The table lists the density of states near the Fermi level, maximum shift of a host atom and outward shift of the neighbours of 6 titanium vacancies, calculated with PBEsol in the unnamed plane-wave code.

| crystal | crystal structure | defect | DOS within 0.4 eV of the Fermi level (states/eV per atom) | max. shift of a host atom (Å) | mean outward shift of neighbours (Å) |
|---|---|---|---|---|---|
| HfTi2WO8 | Cmm2 | Ti vacancy (site 1 of 2), cell of 23 atoms | 0.0 | 0.3 | 0.177 |
| Zr3Ti4N7 | C2/m | Ti vacancy (site 2 of 2), cell of 41 atoms | 0.4 | 0.2 | 0.110 |
| Ti2VCN2 | P3m1 | Ti vacancy (next to 6 N), cell of 23 atoms | 0.3 | 0.1 | 0.053 |
| HfTiN | Cmmm | Ti vacancy, cell of 23 atoms | 0.6 | 0.1 | 0.030 |
| ZrTiSi2 | Pmc2_1 | Ti vacancy, cell of 31 atoms | 0.4 | 0.1 | -0.033 |
| TiTaSi2 | P-6m2 | Ti vacancy, cell of 35 atoms | 0.6 | 0.1 | -0.063 |

The outward shift of the neighbours and the density of states near the Fermi level tend to move in opposite directions: a larger outward shift of the neighbours usually comes with a lower density of states near the Fermi level. The Ti vacancy in Zr3Ti4N7 and the Ti vacancy in Ti2VCN2 run counter to this tendency. The outward shift of the neighbours of the Ti vacancy in Zr3Ti4N7 (0.110 Å) exceeds that of the Ti vacancy in Ti2VCN2 (0.053 Å), whereas the density of states near the Fermi level of the Ti vacancy in Zr3Ti4N7 (0.4 states/eV per atom) is higher than that of the Ti vacancy in Ti2VCN2 (0.3 states/eV per atom).